Computed density of states near the Fermi level and defect formation energy for a set of arsenic vacancies

For 14 arsenic vacancies, the density of states near the Fermi level and defect formation energy were calculated with PBE in VASP. The results follow.

| crystal | crystal structure | defect | DOS within 0.4 eV of the Fermi level (states/eV per atom) | defect formation energy (eV) |
|---|---|---|---|---|
| Al2Ga2AsN3 | P3m1 | As vacancy, cell of 31 atoms | 0.14 | -1.49 |
| ZrAs2 | Pnma | As vacancy (8-fold site), cell of 23 atoms | 0.26 | -0.12 |
| ZrAs | rock salt | As vacancy, cell of 31 atoms | 0.54 | 0.42 |
| Zr2As3Se | P4mm | As vacancy (8-fold site), cell of 23 atoms | 0.27 | 0.52 |
| Al3AsN2 | Imm2 | As vacancy, cell of 29 atoms | 0.11 | 1.09 |
| BaSrPd4As4 | C2/m | As vacancy (site 2 of 2), cell of 29 atoms | 0.47 | 1.46 |
| Ni2SbAs | P-6m2 | As vacancy, cell of 31 atoms | 0.58 | 1.48 |
| WAs2 | C2/m | As vacancy (8-fold site), cell of 35 atoms | 0.47 | 1.89 |
| MnCuAs | P4/nmm | As vacancy, cell of 23 atoms | 0.44 | 1.90 |
| MgCuAs | P4/nmm | As vacancy, cell of 23 atoms | 0.16 | 1.90 |
| Fe2As | P4/nmm | As vacancy, cell of 23 atoms | 0.93 | 2.05 |
| ZrCuSiAs | P4/nmm | As vacancy, cell of 31 atoms | 0.24 | 2.12 |
| Zr2As3P | Pm | As vacancy (site 4 of 6), cell of 23 atoms | 0.32 | 2.35 |
| Ga2SbAs | R3m | As vacancy, cell of 27 atoms | 0.25 | 2.48 |

The As vacancy in Fe2As shows the highest density of states near the Fermi level of the set, 0.93 states/eV per atom, and the As vacancy in Al3AsN2 the lowest, 0.11 states/eV per atom. The defect formation energy and the density of states near the Fermi level show no evident connection here. All defects are taken as neutral, and their energies are for atoms exchanged with the pure elements.